The table lists the Young's modulus and volume per atom of 11 crystals with the rock-salt structure, calculated with r2SCAN in VASP.

```
crystal  Young's modulus (GPa)  volume per atom (Å³)
ScS                        147                  17.8
YS                         128                  21.1
LaS                        109                  25.5
HgS                         44                  21.1
PtSe                       106                  18.1
YBi                         90                  31.7
MnS                        113                  17.8
LaO                        175                  17.0
TiC                        464                  10.2
YTe                         69                  29.3
YP                         154                  22.9
```

The Young's modulus ranges from 44 GPa for HgS to 464 GPa for TiC. Crystals with a higher Young's modulus tend to have a smaller volume per atom. One departure from this trend concerns YP and PtSe. Although the Young's modulus of YP is higher (154 GPa versus 106 GPa), its volume per atom is larger (22.9 Å³ versus 18.1 Å³). The Young's modulus decreases steadily down the group in ScS 147 GPa, YS 128 GPa, LaS 109 GPa.